Calculations with MS-PBEl in VASP 6.6.1 supply the density, mean nearest-neighbour distance and band gap of 13 crystals that contain oxygen, which the following table sets side by side. We take the mean atomic mass straight from each formula rather than from the calculations.

| crystal | structure | mean atomic mass (u) | density (g/cm³) | mean nearest-neighbour distance (Å) | band gap (eV) |
|---|---|---|---|---|---|
| SrBi2O6 | P-31m | 66.84 | 6.6 | 2.19 | 1.5 |
| SiO2 | Pa-3 | 20.03 | 4.5 | 1.83 | 4.8 |
| Si2N2O | Cmc2_1 | 20.04 | 2.8 | 1.67 | 5.5 |
| LaAgO3 | cubic perovskite | 58.96 | 7.2 | 2.21 | 0.0 |
| HfTiO4 | I-4m2 | 48.39 | 6.3 | 1.99 | 2.6 |
| LiYO2 | P6_3/mmc | 31.96 | 3.5 | 1.91 | 3.8 |
| WO3 | P4/nmm | 57.96 | 6.7 | 1.83 | 0.7 |
| AlAgO2 | P6_3/mmc | 41.71 | 6.2 | 1.98 | 1.6 |
| CeSnO4 | P4/mmm | 53.80 | 7.2 | 2.27 | 1.0 |
| Ba2WMoO6 | Fm-3m | 65.04 | 7.9 | 2.18 | 0.0 |
| NaSr2AuO4 | P4/mmm | 57.40 | 6.2 | 2.22 | 1.9 |
| BaTiO3 | P4mm | 46.64 | 5.9 | 2.12 | 2.1 |
| Nb2MoO8 | Cmm2 | 37.25 | 4.3 | 1.84 | 1.6 |

Sort the crystals by band gap, and their densities mostly run the other way. The trend does not hold for HfTiO4 and Nb2MoO8. The band gap of HfTiO4 (2.6 eV) exceeds that of Nb2MoO8 (1.6 eV), while the density of HfTiO4 (6.3 g/cm³) is higher than the 4.3 g/cm³ of Nb2MoO8.